The table lists the maximum gap near the Fermi level, substitution energy, distance to the site's neighbours and change in volume per atom of 10 zinc-doped crystals. All values were calculated with r2SCAN in the unnamed code.

| crystal | crystal structure | defect | max. gap near the Fermi level (eV) | substitution energy (eV) | mean distance to neighbours (Å) | change in volume (%) |
|---|---|---|---|---|---|---|
| Ga3InCu4O8 | P2/m | Zn-doped, cell of 32 atoms | 0.6 | 0.421 | 1.917 | 1.28 |
| Sr2TaAlO6 | Fm-3m | Zn-doped, cell of 40 atoms | 3.9 | 6.582 | 1.985 | 1.48 |
| LaAlO3 | Imma | Zn-doped, cell of 40 atoms | 4.1 | 6.668 | 2.005 | 1.67 |
| YGaO3 | Pnma | Zn-doped, cell of 40 atoms | 4.3 | 3.093 | 2.037 | 0.54 |
| GaBiTeO6 | P312 | Zn-doped, cell of 54 atoms | 2.8 | 2.807 | 2.062 | -0.28 |
| InCuO2 | R-3m | Zn-doped, cell of 28 atoms | 0.8 | 1.113 | 2.137 | -2.26 |
| BiFeO3 | R3c | Zn-doped, cell of 30 atoms | 1.2 | 1.159 | 2.211 | -4.20 |
| CuInS2 | P-4m2 | Zn-doped, cell of 32 atoms | 0.5 | -0.056 | 2.347 | -1.72 |
| AlGa3As2P2 | Cm | Zn-doped, cell of 32 atoms | 1.6 | 1.343 | 2.384 | -0.29 |
| GaSb | zinc blende | Zn-doped, cell of 32 atoms | 0.5 | 0.270 | 2.617 | -0.43 |

Zn-doped GaSb has the largest distance to the site's neighbours in the table, 2.617 Å. Zn-doped Ga3InCu4O8 has the smallest distance to the site's neighbours, 1.917 Å. As a rule, the change in volume per atom is smaller where the distance to the site's neighbours is larger. The rule is not strict. Compare Zn-doped AlGa3As2P2 and Zn-doped InCuO2. The distance to the site's neighbours of Zn-doped AlGa3As2P2 is larger: 2.384 Å against 2.137 Å. But its change in volume per atom is larger: -0.29 % against -2.26 %. The tendency also fails for Zn-doped GaSb compared with Zn-doped BiFeO3. Zn-doped GaSb has the larger distance to the site's neighbours (2.617 Å against 2.211 Å). Its change in volume per atom is nevertheless larger (-0.43 % against -4.20 %). All defects carry no charge. Energies are given for exchange of atoms with the pure elements.